**The volume per atom and density of crystals that contain gallium**

Below, the volume per atom and density of 8 crystals that contain gallium are shown. These values were obtained from PBEsol calculations in VASP 6.6.1. The mean atomic mass was not calculated here. It is given by the chemical formula alone.

\begin{tabular}{lrrr}
\hline
crystal & volume per atom (Å³) & density (g/cm³) & mean atomic mass (u) \\
\hline
GaSn3 (P6\_3/mmc) & 24.4 & 7.23 & 106.5 \\
GaSb2 (I4/mcm) & 24.3 & 7.14 & 104.4 \\
Ga2InN3 (P3m1) & 12.7 & 6.46 & 49.4 \\
GaAs (rock salt) & 18.7 & 6.42 & 72.3 \\
GaIn (zinc blende) & 29.4 & 5.22 & 92.3 \\
AlGa2P3 (Immm) & 16.4 & 4.39 & 43.2 \\
GaP (P3m1) & 20.1 & 4.16 & 50.3 \\
AlGa2P3 (P3m1) & 20.2 & 3.55 & 43.2 \\
\hline
\end{tabular}

At the top of the range in density stands GaSn3, with 7.23 g/cm³. At the bottom stands AlGa2P3 (P3m1), with 3.55 g/cm³. Crystals with a higher density mostly have a higher mean atomic mass as well. This is a tendency, not a strict rule. Against this tendency, the mean atomic mass of Ga2InN3 (49.4 u) is lower than that of GaIn (92.3 u), although Ga2InN3 has a higher density (6.46 g/cm³ against 5.22 g/cm³). GaIn is less dense than Ga2InN3, although its atoms are heavier. This is explained by the room they take up. The volume per atom is 29.4 Å³ for GaIn, against 12.7 Å³ for Ga2InN3. Since density is mean atomic mass divided by volume per atom, the larger volume accounts for the difference. The crystals that contain phosphorus number 3. A mean density of 4.03 g/cm³ is found for them, against 6.49 g/cm³ for the rest.